## Comparing density and volume per atom in crystals of space group C2/m

The table below collects the density and volume per atom for 11 crystals of space group C2/m, computed with CHGNet 0.3.0 in the chgnet package. Mean atomic mass is different: there is no calculation behind it, just the chemical formula.

```
crystal    density (g/cm³)  volume per atom (Å³)  mean atomic mass (u)
Al2O3                  3.5                  9.66                 20.39
Mg5ZnO6                4.0                  9.73                 23.57
ScAlN2                 4.1                 10.06                 24.99
TiO                    4.8                 11.01                 31.93
In2Si2O7               4.9                 12.38                 36.16
HfTi3O8                5.6                 11.16                 37.51
HfGe3O8                6.9                 10.47                 43.70
Sr4MnCuO6              5.1                 15.24                 47.08
FeCo3Si2               7.3                 10.90                 48.14
NiCu                   9.1                 11.21                 61.12
Ni2Cu2Ru               9.6                 11.92                 69.11
```

Broadly, crystals with a higher mean atomic mass also have a larger volume per atom, though not every pair follows this. One exception is FeCo3Si2 against In2Si2O7: FeCo3Si2 has the higher mean atomic mass (48.14 u against 36.16 u), yet its volume per atom is smaller, 10.90 Å³ against 12.38 Å³. If you put HfGe3O8 next to TiO, you see the tendency fail again. The mean atomic mass of HfGe3O8 is higher (43.70 u against 31.93 u), but its volume per atom (10.47 Å³) is smaller than that of TiO (11.01 Å³). Averaging the volume per atom over the 3 crystals that contain copper gives 12.79 Å³. Over the others it gives 10.67 Å³.